Films that contain silver: band gap, electron affinity and surface energy

The table below lists the band gap, electron affinity and surface energy of 11 films that contain silver, all calculated with PBEsol in SIESTA.

```json
[
  {"crystal": "AlAgO2(11-20)", "crystal structure": "P6_3/mmc", "film": "7.2 Å", "band gap (eV)": 1.525, "electron affinity (eV)": 3.825, "surface energy (J/m²)": 1.6},
  {"crystal": "AgP2(001)", "crystal structure": "P2_1/c", "film": "14.2 Å", "band gap (eV)": 0.214, "electron affinity (eV)": 4.913, "surface energy (J/m²)": 1.2},
  {"crystal": "GaAgO2(110)", "crystal structure": "I-42d", "film": "7.2 Å", "band gap (eV)": 0.745, "electron affinity (eV)": 5.301, "surface energy (J/m²)": 1.1},
  {"crystal": "Na2In3AgS6(010)", "crystal structure": "C2/m", "film": "11.3 Å", "band gap (eV)": 1.955, "electron affinity (eV)": 3.276, "surface energy (J/m²)": 0.6},
  {"crystal": "NaAgO(110)", "crystal structure": "I4/mmm", "film": "6.6 Å", "band gap (eV)": 1.638, "electron affinity (eV)": 2.196, "surface energy (J/m²)": 0.4},
  {"crystal": "BaAlAgH6(110)", "crystal structure": "F-43m", "film": "8.1 Å", "band gap (eV)": 1.022, "electron affinity (eV)": 3.459, "surface energy (J/m²)": 0.4},
  {"crystal": "GaAgSe2(110)", "crystal structure": "I-42d", "film": "4.3 Å", "band gap (eV)": 2.275, "electron affinity (eV)": 3.674, "surface energy (J/m²)": 0.3},
  {"crystal": "AgHF2(11-20)", "crystal structure": "R-3m", "film": "5.5 Å", "band gap (eV)": 2.141, "electron affinity (eV)": 3.728, "surface energy (J/m²)": 0.3},
  {"crystal": "AgCl(001)", "crystal structure": "rock salt", "film": "21.8 Å", "band gap (eV)": 1.025, "electron affinity (eV)": 4.430, "surface energy (J/m²)": 0.2},
  {"crystal": "TaAgS3(001)", "crystal structure": "Pnma", "film": "18.4 Å", "band gap (eV)": 0.426, "electron affinity (eV)": 5.346, "surface energy (J/m²)": 0.2},
  {"crystal": "CuAgBrCl(11-20)", "crystal structure": "P3m1", "film": "6.0 Å", "band gap (eV)": 1.770, "electron affinity (eV)": 3.984, "surface energy (J/m²)": 0.1}
]
```

- TaAgS3(001) tops the list for electron affinity with 5.346 eV, while NaAgO(110) comes last with 2.196 eV.
- Where the band gap is larger, the electron affinity is mostly smaller.
- The tendency has exceptions, among them CuAgBrCl(11-20) and BaAlAgH6(110). Although the band gap of CuAgBrCl(11-20) is larger, at 1.770 eV against 1.022 eV, its electron affinity is larger: 3.984 eV against 3.459 eV.